We calculated the net spin moment per atom and degree of spin polarisation near the Fermi level of 8 crystals of space group R3 with PBEsol in Quantum ESPRESSO, and the results are listed below. All calculations start from crystal structures relaxed with PBE.

```
crystal    net moment per atom (μB)  degree of spin polarisation (%)
MnSnSe3                       0.694                               13
TiCr3O6                       0.200                               95
LaFe2SbO6                     0.600                               99
MnSnTe3                       0.642                               33
FeRuBi2O6                     0.386                               41
MnFeBi2O6                     0.100                              100
Fe2RuBiO6                     0.100                               91
Li2NbOsO6                     0.197                               44
```

- As a rule of thumb, the degree of spin polarisation near the Fermi level tends to be lower where the net spin moment per atom is larger. There are exceptions.
- LaFe2SbO6 goes against this: its net spin moment per atom is larger than that of Li2NbOsO6 (0.600 μB against 0.197 μB), yet its degree of spin polarisation near the Fermi level is higher (99 % against 44 %).
- With net spin moment per atom values of 0.200 μB and 0.197 μB, TiCr3O6 and Li2NbOsO6 are hard to tell apart, but their degree of spin polarisation near the Fermi level of 95 % and 44 % sets them clearly apart.
- The 4 crystals that contain iron have a mean degree of spin polarisation near the Fermi level of 83 %. The others average 46 %.
- The degree of spin polarisation near the Fermi level ranges from 13 % for MnSnSe3 up to 100 % for MnFeBi2O6.

These results do not show whether each crystal can be made. Some of them exist only on paper so far.